# Calculated band gap and effective hole mass of crystals that contain lithium

Listed below are 10 crystals that contain lithium with their band gap and effective hole mass. All values were calculated with revPBE, using GPAW. The structures had been relaxed beforehand with PBE.

| crystal | structure | band gap (eV) | hole mass (mₑ) |
|---|---|---|---|
| Li2TaNbO6 | C2 | 3.834 | 1.61 |
| CsLiSO | P3m1 | 1.052 | 5.70 |
| RbLiSO | P3m1 | 1.048 | 2.87 |
| Ca4LiGaAs4 | Cm | 0.300 | 0.29 |
| KLiSO | P3m1 | 0.843 | 2.24 |
| LiMgP | Pnma | 0.662 | 0.34 |
| Li2NbVO6 | R3 | 2.572 | 2.86 |
| Li2NbBiO6 | Amm2 | 0.426 | 3.32 |
| NaLiSO | P3m1 | 0.441 | 1.26 |
| CaLiAs | P-62m | 1.318 | 0.28 |

At the top of the range in band gap stands Li2TaNbO6, with 3.834 eV. At the bottom stands Ca4LiGaAs4, with 0.300 eV. In this set, the band gap does not follow the effective hole mass in any clear way. Among the crystals, the 3 that contain niobium average 2.277 eV in band gap. The others average 0.809 eV. The band gap increases step by step in NaLiSO 0.441 eV, KLiSO 0.843 eV, RbLiSO 1.048 eV, CsLiSO 1.052 eV, a series in which one element descends one group.

As a rule, revPBE underestimates band gaps relative to measurement.